### Results for sheets that contain sulfur: band gap, ionisation energy and electron affinity

Here are 8 sheets that contain sulfur. For each one we give the band gap, ionisation energy and electron affinity, calculated with HSE06 in VASP 6.6.1. The structures used here come from an earlier relaxation with r2SCAN.

| crystal | band gap (eV) | ionisation energy (eV) | electron affinity (eV) |
|---|---|---|---|
| Ge2Sb2S5 | 0.985 | 5.76 | 4.780 |
| Sc2Sn2S5 | 0.598 | 5.85 | 5.256 |
| Sc2Ge2S5 | 1.446 | 6.26 | 4.817 |
| Sc2Pb2S5 | 1.157 | 6.57 | 5.413 |
| Hf2SeS3 | 1.817 | 6.61 | 4.795 |
| HfPtS4 | 1.690 | 6.64 | 4.945 |
| HfPt2SnS8 | 1.950 | 6.93 | 4.984 |
| GeSnS4 | 1.852 | 7.15 | 5.299 |

- Compare the band gap with the ionisation energy. On the whole, a larger band gap comes with a higher ionisation energy.
- Compare Ge2Sb2S5 with Sc2Sn2S5. The band gap is 0.985 eV for Ge2Sb2S5 and 0.598 eV for Sc2Sn2S5. By the tendency, you would expect the opposite of what we find: the ionisation energy of Ge2Sb2S5 is lower, 5.76 eV against 5.85 eV.
- The mean band gap is 1.819 eV for the 3 crystals that contain hafnium. It is 1.208 eV for all the others.